Below are the Fermi velocity, net spin moment per atom and degree of spin polarisation near the Fermi level of 8 crystals that contain palladium. None of these numbers are measured. They come from WC calculations done in SIESTA 5.4.2. Before these calculations, the structures had been relaxed with a different method, PBEsol. The average atomic mass is just a consequence of the composition, so it is not an output of the calculations.

| crystal | mean Fermi velocity (×10⁵ m/s) | net moment per atom (μB) | mean atomic mass (u) | degree of spin polarisation (%) |
|---|---|---|---|---|
| Mn2PdPt (F-43m) | 3.243 | 2.02 | 102.84 | 26.15 |
| NiPd (C2/m) | 2.380 | 0.54 | 82.56 | 79.69 |
| FePd (R-3m) | 3.911 | 1.59 | 81.13 | 68.22 |
| Co2Pd (P4/mmm) | 2.305 | 1.42 | 74.76 | 84.57 |
| Co3Pd (Imm2) | 3.371 | 1.38 | 70.80 | 68.95 |
| Ni3Pd (R-3m) | 2.575 | 0.58 | 70.62 | 77.23 |
| Ni3Pd (Imm2) | 1.940 | 0.58 | 70.62 | 83.42 |
| Ni3Pd (Pmmm) | 2.232 | 0.57 | 70.62 | 79.86 |

Crystals with a higher degree of spin polarisation near the Fermi level tend to have a lower Fermi velocity, though this is a tendency rather than a strict rule. FePd goes against this. Its degree of spin polarisation near the Fermi level is higher than that of Mn2PdPt (68.22 % against 26.15 %), yet its Fermi velocity is higher (3.911 ×10⁵ m/s against 3.243 ×10⁵ m/s). Averaged over the 4 entries that contain nickel, the degree of spin polarisation near the Fermi level is 80.05 %, compared with 61.97 % for the remaining ones. Looking at the degree of spin polarisation near the Fermi level, the range runs from 26.15 % for Mn2PdPt up to 84.57 % for Co2Pd.